**Band gaps of selected crystals of space group P4mm that contain oxygen**

Below are 8 crystals of space group P4mm that contain oxygen with their band gaps. The values come from HSE06 calculations in VASP 6.6.1. The geometries used here come from relaxations with PBEsol. The mean atomic mass needs no calculation beyond the formula itself. Bear in mind that some of these crystals exist only on paper, and calculations like these cannot tell whether all of them can be made.

| crystal | band gap (eV) | mean atomic mass (u) |
|---|---|---|
| W3MoO12 | 1.30 | 52 |
| ScBiO3 | 2.29 | 60 |
| ZrTi2Pb3O9 | 2.89 | 64 |
| Ba3ZrTi2O9 | 3.23 | 50 |
| SrZrTiPbO6 | 3.34 | 53 |
| Sr2HfTiO6 | 4.16 | 50 |
| Ba2TiSnO6 | 4.17 | 54 |
| SrHfO3 | 5.32 | 63 |

The extremes of band gap are SrHfO3 with 5.32 eV and W3MoO12 with 1.30 eV. In this table the band gap and the mean atomic mass show no clear relation. Crystals that contain strontium (3 of them) have an average band gap of 4.27 eV, and the others one of 2.78 eV.